# Computed maximum atomic spin moment and density of states near the Fermi level of selected point defects in crystals that contain antimony

This table holds calculated maximum atomic spin moment and density of states near the Fermi level for 6 point defects in crystals that contain antimony. The calculations were done in VASP at the PBEsol level.

<table>
<tr><th>crystal</th><th>crystal structure</th><th>defect</th><th>max. spin moment of an atom (μB)</th><th>DOS within 0.4 eV of the Fermi level (states/eV per atom)</th></tr>
<tr><td>MnNiSb</td><td>half-Heusler</td><td>25% Ge</td><td>3.56</td><td>0.31</td></tr>
<tr><td>NaFe4Sb12</td><td>Im-3</td><td>Mn-doped, cell of 34 atoms</td><td>2.51</td><td>0.70</td></tr>
<tr><td>FeSb2</td><td>I4/mcm</td><td>Sb-on-Fe antisite, cell of 24 atoms</td><td>1.76</td><td>0.79</td></tr>
<tr><td>MnSb</td><td>NiAs type</td><td>Cr-doped, cell of 32 atoms</td><td>2.90</td><td>0.81</td></tr>
<tr><td>FeSb</td><td>Cmcm</td><td>Si-doped, cell of 32 atoms</td><td>1.51</td><td>0.84</td></tr>
<tr><td>Co3Ag3Sb2</td><td>P4mm</td><td>12.5% Sn</td><td>1.53</td><td>0.90</td></tr>
</table>

Of the crystals in the table, Co3Ag3Sb2 with 12.5% Sn has the highest density of states near the Fermi level (0.90 states/eV per atom) and MnNiSb with 25% Ge the lowest (0.31 states/eV per atom). As a rule, the density of states near the Fermi level is lower where the maximum atomic spin moment is larger, though the rule is not strict. Compare Cr-doped MnSb with Mn-doped NaFe4Sb12. The maximum atomic spin moment of Cr-doped MnSb is larger (2.90 μB against 2.51 μB), while its density of states near the Fermi level is higher (0.81 states/eV per atom against 0.70 states/eV per atom), contrary to the tendency.